**Table of calculated elastic constant C44 and minimum optical phonon frequency: crystals that contain lead**

Listed below are the elastic constant C44 and minimum optical phonon frequency of 10 crystals that contain lead, as calculated with MACE-MPA-0 in MACE 0.3.16.

| crystal | C44 (GPa) | min. optical phonon at Γ (cm⁻¹) |
|---|---|---|
| Ga2HgPb2O6 (R-3m) | 2.84 | -110.8 |
| Sc2SnPbO6 (R3) | 50.73 | 81.0 |
| PtSnPbC (P3m1) | 7.64 | 14.6 |
| NaLi2Pb (Heusler) | 25.10 | 124.8 |
| ZnPb6S7 (R-3m) | 11.83 | -60.0 |
| Li2Mg2Pb2O5 (P-3m1) | 48.54 | 26.0 |
| ZnPbCl6 (R-3) | 13.83 | 53.8 |
| Ge3Pb (P-6m2) | 11.24 | 24.5 |
| Li2SnPbO4 (P-6m2) | 35.57 | 57.5 |
| Ni6PbSb (P4/mmm) | 78.26 | 83.8 |

The highest minimum optical phonon frequency in the table is found for NaLi2Pb (124.8 cm⁻¹), and the lowest minimum optical phonon frequency for Ga2HgPb2O6 (-110.8 cm⁻¹). A broad positive relation between elastic constant C44 and minimum optical phonon frequency is seen: the crystals with a higher elastic constant C44 mostly show a higher minimum optical phonon frequency. The tendency does not hold for Sc2SnPbO6 and NaLi2Pb. With an elastic constant C44 of 50.73 GPa, Sc2SnPbO6 exceeds NaLi2Pb (25.10 GPa), but its minimum optical phonon frequency, 81.0 cm⁻¹, is lower than that of NaLi2Pb, 124.8 cm⁻¹. Where a negative frequency appears in the table, an imaginary mode is indicated, and the structure cannot be regarded as stable in this form.